For this sheet I ran PBEsol calculations in the unnamed plane-wave code on 10 crystals of space group Pm-3n. The table gives the resulting volume per atom, density and formation energy. The column of mean atomic mass needs no calculation, since the formula determines it.

```
crystal  volume per atom (Å³)  mean atomic mass (u)  density (g/cm³)  formation energy (eV/atom)
Tl3Au                   25.47                202.53            13.20                       0.085
AuHg3                   20.89                199.69            15.87                       0.067
Ga3Au                   17.59                101.53             9.59                      -0.032
Mn3Ga                   11.09                 58.63             8.78                      -0.051
Nb3Ni                   15.92                 84.35             8.80                      -0.076
Ta3Al                   17.08                142.46            13.85                      -0.109
Nb3Sn                   18.18                 99.36             9.08                      -0.222
Nb3Os                   16.69                117.24            11.67                      -0.258
V3Sb                    14.44                 68.65             7.89                      -0.266
Nb3As                   16.41                 88.41             8.95                      -0.421
```

Crystals with a larger volume per atom mostly have a higher mean atomic mass as well. One counterexample is Nb3Sn compared with Ta3Al. Its volume per atom is larger (18.18 Å³ versus 17.08 Å³), while its mean atomic mass is lower (99.36 u versus 142.46 u). Of the crystals in the table, 3 contain gold. Their mean volume per atom is 21.32 Å³, against 15.69 Å³ for the remaining ones.